Crystals that contain gold compared by formation energy and minimum optical phonon frequency

Using the unnamed code at the rVV10 level, the formation energy and minimum optical phonon frequency were obtained for 7 crystals that contain gold. They are listed below.

| crystal | formation energy (eV/atom) | min. optical phonon at Γ (cm⁻¹) |
|---|---|---|
| Au2C2SN2O (Pm) | 0.050 | 46.48 |
| Au2ReCl6 (R-3) | -0.492 | 36.50 |
| AuO2 (rutile) | -0.020 | -78.86 |
| AuO2 (Fd-3m) | 0.221 | -340.64 |
| Au5HCl4 (I4/mmm) | -0.044 | -525.91 |
| Au5HBr4 (I4/mmm) | -0.038 | -537.86 |
| Au5HI4 (I4/mmm) | -0.043 | -648.01 |

Of all the entries, Au2C2SN2O has the highest minimum optical phonon frequency, at 46.48 cm⁻¹. The lowest is that of Au5HI4, at -648.01 cm⁻¹. No clear link between the minimum optical phonon frequency and the formation energy can be seen here. The 3 crystals that contain hydrogen have a mean minimum optical phonon frequency of -570.59 cm⁻¹. The others average -84.13 cm⁻¹. Along Au5HCl4 -525.91 cm⁻¹, Au5HBr4 -537.86 cm⁻¹, Au5HI4 -648.01 cm⁻¹, where one element moves down its group, the minimum optical phonon frequency falls throughout. Negative values in the phonon table are to be read as imaginary frequencies. Their presence shows that the structure, as given, is unstable.